The table lists the density and volume per atom of 13 crystals that contain silicon. All values were calculated with PBEsol in the unnamed code. These are calculated crystals, and the calculations do not show that all of them can be made. Some have never existed outside of paper.

\begin{tabular}{lrrr}
\hline
crystal & structure & density (g/cm³) & volume per atom (Å³) \\
\hline
PdIrSi2 & P4/mmm & 10.94 & 13.46 \\
YPt2Si2 & P4/nmm & 10.53 & 16.89 \\
ZrHfSiC & Pmc2\_1 & 9.13 & 14.08 \\
TaSiC2 & I-42d & 8.04 & 12.03 \\
FeCo3Si2 & C2/m & 7.58 & 10.54 \\
VCoSi & Pnma & 6.55 & 11.67 \\
Co2IrRuSi8 & Pmmm & 6.44 & 13.67 \\
Ti2CdSi & P4/mmm & 6.14 & 15.97 \\
Co3NiRuSi10 & Cm & 5.25 & 13.01 \\
Mo2Si3C5 & Imm2 & 4.93 & 11.33 \\
ZrTi3Si8 & Cm & 4.37 & 14.57 \\
Si5Ge6Sn & P3m1 & 4.29 & 22.39 \\
ZrSi5Ge2C4 & P3m1 & 4.19 & 14.02 \\
\hline
\end{tabular}

Between the volume per atom and the density, this table shows no clear connection. Density is the mean atomic mass divided by the volume per atom. With the mass in u and the volume in Å³, multiplying by 1.6605 gives g/cm³. The volume per atom alone does not settle the density. PdIrSi2 and Co2IrRuSi8 are close in volume per atom (13.46 Å³, 13.67 Å³) yet differ clearly in density (10.94 g/cm³, 6.44 g/cm³).